The table lists the distance to the site's neighbours and change in volume per atom of 8 point defects in crystals that contain germanium, calculated with PET-MAD-S 1.6 in UPET 0.3.1.

| crystal | crystal structure | defect | mean distance to neighbours (Å) | change in volume (%) |
|---|---|---|---|---|
| Si5Ge2C3 | Cm | 20% Ga | 1.9836 | -0.004 |
| Si13Ge3 | Cm | 7.69% P | 2.3469 | -1.181 |
| Ti2SiGe | C2/m | 25% As | 2.8827 | 2.145 |
| Si3Ge2 | C2/m | Sb-doped, cell of 40 atoms | 2.6010 | 1.227 |
| SiGe | wurtzite | Sb-doped, cell of 36 atoms | 2.6216 | 1.766 |
| Ge | diamond | Al-doped, cell of 32 atoms | 2.4510 | 0.048 |
| Si5Ge6Pb | P3m1 | 20% Bi | 2.7513 | 9.501 |
| Zr3Ge3N8 | R-3m | 8.33% Nb | 1.9621 | -0.203 |

As a tendency, the change in volume per atom is larger where the distance to the site's neighbours is larger. Compare Si13Ge3 with 7.69% P and Si5Ge2C3 with 20% Ga: Si13Ge3 with 7.69% P has the larger distance to the site's neighbours (2.3469 Å, 1.9836 Å), but the smaller change in volume per atom (-1.181 %, -0.004 %). Si5Ge6Pb with 20% Bi has the largest change in volume per atom in the table, 9.501 %. Si13Ge3 with 7.69% P has the smallest change in volume per atom, -1.181 %.